Table of volume per atom, formation energy and minimum optical phonon frequency for crystals of three elements

All entries in the table come from PBE calculations in SIESTA and give the volume per atom, formation energy and minimum optical phonon frequency of 9 crystals of three elements.

```
crystal,structure,volume per atom (Å³),formation energy (eV/atom),min. optical phonon at Γ (cm⁻¹)
YScN2,P3m1,15.7,-1.9028,219
In2CdO4,spinel,14.7,-1.4688,79
K2ZnO2,Immm,18.2,-1.2588,-137
VW2N3,P-6m2,9.9,-0.6795,101
CaZn2N2,P-3m1,12.6,-0.6503,146
K2AgSb,Cmcm,34.9,-0.4443,55
NaHgP,P6_3mc,25.6,-0.3918,21
In4CuPd,I422,20.9,-0.1870,73
InNi6As,P4/mmm,12.4,-0.0858,117
```

YScN2 sits at the bottom of the formation energy range with -1.9028 eV/atom, and InNi6As at the top with -0.0858 eV/atom. Knowing the minimum optical phonon frequency of a crystal here says little about its formation energy.

A negative frequency in the table marks an imaginary phonon mode. Where one appears, the structure is not stable in this form.